The table below lists 7 films that contain selenium with their ionisation energy, electron affinity and minimum direct gap, all of them calculated with revTPSS in VASP. The geometries used here come from an earlier relaxation with PBE.

| crystal | crystal structure | film | ionisation energy (eV) | electron affinity (eV) | minimum direct gap (eV) |
|---|---|---|---|---|---|
| Cd2SeS(11-20) | P3m1 | 8.6 Å | 6.034 | 4.19 | 1.847 |
| In2CdSe4(101) | I-42m | 15.9 Å | 5.868 | 4.85 | 1.021 |
| ZnHg4Se5(11-20) | R3m | 8.7 Å | 5.499 | 4.65 | 0.845 |
| GeSe2(100) | Fdd2 | 12.7 Å | 5.491 | 4.22 | 1.268 |
| Li4SeS(11-20) | R-3m | 6.2 Å | 5.296 | 2.04 | 3.255 |
| CdPbTeSe(11-20) | R3m | 8.7 Å | 5.165 | 3.38 | 1.931 |
| PbSe(110) | rock salt | 4.4 Å | 4.831 | 3.13 | 1.875 |

Cd2SeS(11-20) comes out with the highest ionisation energy in the table, 6.034 eV, while PbSe(110) has the lowest, 4.831 eV. There is a tendency here: where the ionisation energy is higher, the electron affinity is usually larger too. An exception is Cd2SeS(11-20): its ionisation energy is higher than that of ZnHg4Se5(11-20) (6.034 eV against 5.499 eV), yet its electron affinity is smaller (4.19 eV against 4.65 eV). The mean ionisation energy is 5.689 eV for the 3 crystals that contain cadmium and 5.279 eV for all the rest.